Crystals of space group R-3m compared by minimum direct gaps

Here are 9 crystals of space group R-3m with their minimum direct gaps. The values come from TASK calculations run in VASP 6.6.1. Structural relaxation was done separately, with r2SCAN, before any of these values were calculated. The values for mean atomic mass follow from the formula alone and weren't calculated.

| crystal | mean atomic mass (u) | minimum direct gap (eV) |
|---|---|---|
| MgO | 20.15 | 6.50 |
| CaHgO2 | 68.17 | 3.98 |
| Ba2CuO2F | 64.87 | 3.20 |
| BP | 20.89 | 3.06 |
| BAs | 42.87 | 2.65 |
| Zr3Ge3N8 | 43.12 | 2.51 |
| B | 10.81 | 2.18 |
| Ge3Sn3N8 | 49.01 | 1.92 |
| CdHgO2 | 86.25 | 1.41 |

Comparing the mean atomic mass with the minimum direct gap across the table, there is no clear pattern. The 4 crystals that contain oxygen have a mean minimum direct gap of 3.77 eV. The rest come to 2.46 eV.